**Density of states at the Fermi level and Fermi velocity of crystals that contain carbon**

Listed below are 6 crystals that contain carbon with their density of states at the Fermi level and Fermi velocity, as obtained from WC calculations in FLEUR. The geometries are those obtained from an earlier relaxation with PBEsol.

```
crystal          DOS at the Fermi level (states/eV per atom)  mean Fermi velocity (×10⁵ m/s)
MoSiC2 (P-4m2)                                          0.68                           3.971
WSiC2 (P-4m2)                                           0.70                           4.009
NbSnC2 (P-4m2)                                          0.52                           4.214
TaSnC2 (P-4m2)                                          0.42                           5.132
ZrTaC2 (R-3m)                                           0.29                           7.728
ZrNbCN (P4/mmm)                                         0.35                           7.914
```

The density of states at the Fermi level and the Fermi velocity largely run in opposite directions: the higher the Fermi velocity, the lower the density of states at the Fermi level in most cases. An exception to this tendency is WSiC2: its Fermi velocity is higher than that of MoSiC2 (4.009 ×10⁵ m/s against 3.971 ×10⁵ m/s), yet its density of states at the Fermi level is higher (0.70 states/eV per atom against 0.68 states/eV per atom).